Using VASP 6.6.1 with r2SCAN, we calculated the outward shift of the neighbours and defect formation energy of 9 point defects in crystals that contain gallium, and the results are collected in the table.

```
crystal,crystal structure,defect,mean outward shift of neighbours (Å),defect formation energy (eV)
Mg2Al3GaO8,Cm,"Mg vacancy (site 2 of 2), cell of 27 atoms",0.2,9.0
Al2GaAs3,P3m1,"As-on-Al antisite (site 2 of 2), cell of 24 atoms",0.1,2.7
Al3GaSbN3,–,"Sb vacancy, sheet, cell of 31 atoms",0.0,0.1
Ga2InAs3,Pmm2,"As-on-In antisite, cell of 24 atoms",0.0,2.0
Be2AlGaIr4,R-3m,"Be vacancy, cell of 31 atoms",0.0,2.8
Al3Ga2In3N8,P3m1,"Al-on-Ga antisite (site 2 of 2), cell of 48 atoms",-0.1,-1.9
Ga5InN6,P3m1,"N vacancy (site 1 of 6), cell of 35 atoms",-0.1,3.5
GaInAs2,P3m1,"Ga-on-In antisite, cell of 36 atoms",-0.1,-0.2
GaInSeS,–,"Se vacancy, sheet, cell of 35 atoms",-0.2,3.3
```

The Mg vacancy in Mg2Al3GaO8 has the highest defect formation energy in the table, at 9.0 eV, and the Al-on-Ga antisite in Al3Ga2In3N8 the lowest, at -1.9 eV. Here, defect formation energy and outward shift of the neighbours show no consistent connection.